### Lattice parameter a and density of states near the Fermi level of crystals of space group P3m1 that contain nitrogen

For 13 crystals of space group P3m1 that contain nitrogen, lattice parameter a and density of states near the Fermi level as calculated with PBE using VASP.

\begin{tabular}{lrr}
\hline
crystal & a (Å) & DOS within 0.2 eV of the Fermi level (states/eV per atom) \\
\hline
Ru2Mo2CN3 & 2.91 & 0.838 \\
Ti3WCN3 & 2.93 & 0.654 \\
TiRu3CN3 & 2.94 & 0.561 \\
TaCrN2 & 3.15 & 0.471 \\
Ta2Mo3CN4 & 2.92 & 0.435 \\
HfWN & 3.14 & 0.312 \\
Ta2W2CN3 & 2.95 & 0.247 \\
Ga2InSbN2 & 3.22 & 0.239 \\
MgGeBiN & 3.86 & 0.234 \\
AlGa2InAs2N2 & 3.67 & 0.190 \\
Al2Ga2AsN3 & 3.35 & 0.143 \\
Ga3AsN2 & 3.47 & 0.128 \\
Ga3As2N & 3.81 & 0.104 \\
\hline
\end{tabular}

Crystals with a larger lattice parameter a mostly have a lower density of states near the Fermi level. MgGeBiN and Ga3AsN2 go against this. MgGeBiN has the larger lattice parameter a (3.86 Å against 3.47 Å) but a higher density of states near the Fermi level (0.234 states/eV per atom against 0.128 states/eV per atom). TiRu3CN3 and Ta2Mo3CN4 are a further exception: TiRu3CN3 has the larger lattice parameter a (2.94 Å against 2.92 Å), yet its density of states near the Fermi level is higher (0.561 states/eV per atom against 0.435 states/eV per atom). Of all entries, MgGeBiN has the largest lattice parameter a and Ru2Mo2CN3 the smallest lattice parameter a, with 3.86 Å and 2.91 Å.

The calculations leave open whether every crystal here can be made. Some are known only on paper.